### A survey of outward shift of the neighbours, maximum shift of a host atom and defect formation energy in point defects in crystals that contain indium

What follows is a table of 8 point defects in crystals that contain indium, each given with its outward shift of the neighbours, maximum shift of a host atom and defect formation energy. None of these figures was measured: they come from calculations with PET-OMat-S, carried out in UPET 0.3.1.

| crystal | crystal structure | defect | mean outward shift of neighbours (Å) | max. shift of a host atom (Å) | defect formation energy (eV) |
|---|---|---|---|---|---|
| InNi4Sb | P-6m2 | Ni vacancy (next to 2 In, 6 Ni and 3 Sb), cell of 35 atoms | -0.04 | 0.1 | -0.22 |
| GaIn3As2P2 | Amm2 | Ga-on-In antisite (site 2 of 2), cell of 32 atoms | -0.14 | 0.1 | -0.20 |
| In3SbAs2 | P3m1 | As-on-Sb antisite, cell of 24 atoms | -0.12 | 0.1 | -0.31 |
| InAlN2 | R-3m | Al-on-In antisite, cell of 28 atoms | -0.15 | 0.2 | -2.64 |
| AlGaIn2Sb4 | P3m1 | Sb-on-Ga antisite, cell of 32 atoms | 0.20 | 0.2 | 1.11 |
| Al2Ga2In3Sb7 | R3m | Ga-on-Sb antisite (site 4 of 7), cell of 42 atoms | -0.16 | 0.3 | 1.51 |
| GaInAsN | R3m | In vacancy, cell of 27 atoms | 0.39 | 0.4 | 3.41 |
| Ga3InSb2As2 | Pmm2 | Sb vacancy (next to 2 Ga and 2 In), cell of 31 atoms | -0.08 | 0.6 | 1.45 |

Crystals with a higher defect formation energy tend, on the whole, to have a larger maximum shift of a host atom as well. The tendency does not hold everywhere. For the Ga-on-In antisite in GaIn3As2P2, the defect formation energy is -0.20 eV, above the -2.64 eV of the Al-on-In antisite in InAlN2, but the maximum shift of a host atom of the Ga-on-In antisite in GaIn3As2P2, 0.1 Å, is smaller than that of the Al-on-In antisite in InAlN2, 0.2 Å. Of all the entries, the In vacancy in GaInAsN shows the highest defect formation energy and the Al-on-In antisite in InAlN2 the lowest: 3.41 eV against -2.64 eV.

Only neutral defects are treated, and the energies assume that atoms are exchanged with the pure elements.